# Table of lattice parameter b and minimum optical phonon frequency for crystals of space group Pmmm that contain sulfur

We calculated the lattice parameter b and minimum optical phonon frequency of 9 crystals of space group Pmmm that contain sulfur with PET-MAD-S 1.6, using UPET, and list them in the following table. Unlike the calculated columns, the mean atomic mass comes from the formula.

| crystal | b (Å) | min. optical phonon at Γ (cm⁻¹) | mean atomic mass (u) |
|---|---|---|---|
| Pb4Se3S | 6.137 | −46 | 137.2 |
| Na6CS | 5.214 | −72 | 22.8 |
| Cd2Sn2Te3S | 6.203 | −73 | 109.6 |
| CdHg2SnS4 | 5.552 | −75 | 95.1 |
| Hg4SeS3 | 5.645 | −148 | 122.2 |
| Ge4Se3S | 5.590 | −149 | 69.9 |
| Ge4SeS3 | 5.480 | −151 | 58.2 |
| Ge3SnS4 | 5.534 | −157 | 58.1 |
| Mg2Sn2Te3S | 6.130 | −159 | 87.6 |

Of all entries, Cd2Sn2Te3S has the largest lattice parameter b, at 6.203 Å, and Na6CS the smallest lattice parameter b, at 5.214 Å. Crystals with a larger lattice parameter b tend to have a higher mean atomic mass as well. The trend does not hold for Cd2Sn2Te3S and Pb4Se3S, among others: Cd2Sn2Te3S has the larger lattice parameter b of the two (6.203 Å against 6.137 Å) but a lower mean atomic mass (109.6 u against 137.2 u). Pb4Se3S and Mg2Sn2Te3S nearly match in lattice parameter b (6.137 Å, 6.130 Å) but not in mean atomic mass (137.2 u, 87.6 u).

In this table, imaginary phonon frequencies are listed as negative values. Any negative entry therefore means that the structure is unstable in the given form.